A table of density of states near the Fermi level, Drude plasma energy and c-axis product of resistivity and mean free path for crystals that contain vanadium

This table gives calculated values of density of states near the Fermi level, Drude plasma energy and c-axis product of resistivity and mean free path for 6 crystals that contain vanadium. The calculations were done with r2SCAN in the unnamed code. A separate method, PBEsol, was used to relax the crystal structures before these calculations were run. The mean atomic mass in the table is not a result of the calculations. It follows directly from the chemical formula.

| crystal | structure | DOS within 0.2 eV of the Fermi level (states/eV per atom) | Drude plasma energy (eV) | c-axis product of resistivity and mean free path (×10⁻¹⁶ Ω m²) | mean atomic mass (u) |
|---|---|---|---|---|---|
| HfVN2 | R3m | 0.355 | 3.002 | 25.3 | 64.36 |
| VAl2 | P6/mmm | 0.905 | 3.679 | 10.2 | 34.97 |
| VGa2 | P6/mmm | 0.684 | 3.753 | 9.4 | 63.46 |
| Ti2VCN2 | I4mm | 0.437 | 5.600 | 17.5 | 31.12 |
| VB2 | P6/mmm | 0.372 | 6.224 | 6.2 | 24.19 |
| Nb2VCN2 | I4mm | 0.683 | 6.793 | 9.4 | 46.13 |

The largest c-axis product of resistivity and mean free path in this table is that of HfVN2, 25.3 ×10⁻¹⁶ Ω m², while the smallest is that of VB2, 6.2 ×10⁻¹⁶ Ω m². In most cases, a crystal whose c-axis product of resistivity and mean free path is larger has a lower Drude plasma energy.

Not every pair follows this. The Drude plasma energy of Ti2VCN2 (5.600 eV) is higher than that of VAl2 (3.679 eV), even though Ti2VCN2 has a larger c-axis product of resistivity and mean free path, 17.5 ×10⁻¹⁶ Ω m² against 10.2 ×10⁻¹⁶ Ω m². Averaged over the 3 crystals that contain nitrogen, the c-axis product of resistivity and mean free path is 17.4 ×10⁻¹⁶ Ω m², compared with 8.6 ×10⁻¹⁶ Ω m² for the remaining crystals.